The values below are calculated with MACE-MPA-0+D3(BJ) in MACE and cover the mean nearest-neighbour distance and surface energy of 13 films that contain phosphorus.

| crystal | crystal structure | film | mean nearest-neighbour distance (Å) | surface energy (J/m²) |
|---|---|---|---|---|
| BP(110) | zinc blende | 6.4 Å | 1.879 | 2.20 |
| Ta2As3P(010) | Cm | 8.3 Å | 2.525 | 2.19 |
| Al3P2N(11-20) | P3m1 | 3.6 Å | 2.076 | 0.74 |
| GaIn2AsP2(100) | Imm2 | 6.2 Å | 2.429 | 0.79 |
| BaPSe3(010) | P2_1/c | 8.1 Å | 2.427 | 0.54 |
| GaIn2P3(11-20) | P3m1 | 4.1 Å | 2.408 | 0.71 |
| AsP(11-20) | R3m | 16.3 Å | 2.353 | 0.77 |
| In5Sb2AsP2(11-20) | R3m | 4.4 Å | 2.604 | 0.54 |
| Al2InP2N(11-20) | P3m1 | 5.6 Å | 2.156 | 0.73 |
| AlP(110) | zinc blende | 13.6 Å | 2.331 | 1.12 |
| TaAsP(100) | C2/m | 8.0 Å | 2.516 | 1.87 |
| InP(10-10) | wurtzite | 3.6 Å | 2.513 | 0.63 |
| Ga5AsP4(010) | Cm | 7.9 Å | 2.346 | 0.95 |

The surface energy and the mean nearest-neighbour distance show no clear relation in this table. Crystals that contain indium, 5 in number, reach a mean surface energy of 0.68 J/m², while the others reach 1.30 J/m². Close agreement in surface energy, 2.20 J/m² for BP(110) and 2.19 J/m² for Ta2As3P(010), comes with a clear difference in mean nearest-neighbour distance, 1.879 Å and 2.525 Å.